Calculated maximum gap near the Fermi level, defect formation energy and maximum atomic spin moment of point defects in crystals that contain barium

I ran PBEsol calculations in Quantum ESPRESSO for 8 point defects in crystals that contain barium. The table gives the resulting maximum gap near the Fermi level, defect formation energy and maximum atomic spin moment for each of them.

| crystal | crystal structure | defect | max. gap near the Fermi level (eV) | defect formation energy (eV) | max. spin moment of an atom (μB) |
|---|---|---|---|---|---|
| BaMnO3 | P6_3mc | Mn vacancy, cell of 29 atoms | 0.5 | 4.923 | 2.1 |
| Ba2TiO4 | I4/mmm | Ti vacancy, cell of 34 atoms | 2.6 | 14.209 | 0.5 |
| Ba3TiMoO8 | R3m | Ba vacancy (6-fold site), cell of 25 atoms | 2.9 | 9.523 | 0.5 |
| BaLaAlO4 | I4mm | Al vacancy, cell of 34 atoms | 2.8 | 10.825 | 0.4 |
| Ba3Zr2O7 | I4/mmm | Ba vacancy (9-fold site), cell of 23 atoms | 3.2 | 8.564 | 0.3 |
| BaTiO3 | R3m | Ba vacancy, cell of 34 atoms | 2.3 | 9.094 | 0.1 |
| BaF2 | fluorite | F vacancy, cell of 23 atoms | 5.3 | 6.401 | 0.0 |
| BaSrZrHfO6 | P4/mmm | Sr vacancy (site 1 of 2), cell of 39 atoms | 3.5 | 8.598 | 0.0 |

The largest maximum gap near the Fermi level in the table belongs to the F vacancy in BaF2 (5.3 eV), the smallest to the Mn vacancy in BaMnO3 (0.5 eV). In most cases, the crystals whose maximum atomic spin moment is larger are those whose maximum gap near the Fermi level is smaller. There are exceptions, such as the Ba vacancy in Ba3TiMoO8 and the Ba vacancy in BaTiO3: the Ba vacancy in Ba3TiMoO8 has the larger maximum atomic spin moment (0.5 μB against 0.1 μB), yet its maximum gap near the Fermi level is larger (2.9 eV against 2.3 eV).